Crystals that contain titanium: basal-plane phonon-limited resistivity at 300 K and Young's modulus

Consider 12 crystals that contain titanium. For each of them, basal-plane phonon-limited resistivity at 300 K and Young's modulus were calculated with PBEsol, using the unnamed code, and the results are collected in the table.

<table>
<tr><th>crystal</th><th>basal-plane phonon-limited resistivity at 300 K (μΩ cm)</th><th>Young's modulus (GPa)</th></tr>
<tr><td>TiVB2 (P4/mmm)</td><td>7</td><td>308</td></tr>
<tr><td>TiNiSi4 (R-3m)</td><td>39</td><td>203</td></tr>
<tr><td>Ti3NbAl2N2 (P3m1)</td><td>20</td><td>294</td></tr>
<tr><td>Zr2HfTiN4 (P4/mmm)</td><td>17</td><td>424</td></tr>
<tr><td>TiNbAlC (P-6m2)</td><td>19</td><td>289</td></tr>
<tr><td>ZrHfTiN3 (I4mm)</td><td>20</td><td>417</td></tr>
<tr><td>TiAlAg2 (P4mm)</td><td>16</td><td>128</td></tr>
<tr><td>Ti5Al4Cu (P4/mmm)</td><td>19</td><td>174</td></tr>
<tr><td>TiAlMo2 (P4/mmm)</td><td>46</td><td>200</td></tr>
<tr><td>TiMoN2 (P6_3/mmc)</td><td>57</td><td>547</td></tr>
<tr><td>TiTaAlW (P4mm)</td><td>42</td><td>209</td></tr>
<tr><td>ScTiSi (P4/nmm)</td><td>36</td><td>134</td></tr>
</table>

Reading down the column, TiMoN2 has the highest basal-plane phonon-limited resistivity at 300 K, 57 μΩ cm, and TiVB2 the lowest, 7 μΩ cm. For this set, knowing basal-plane phonon-limited resistivity at 300 K tells us little about Young's modulus.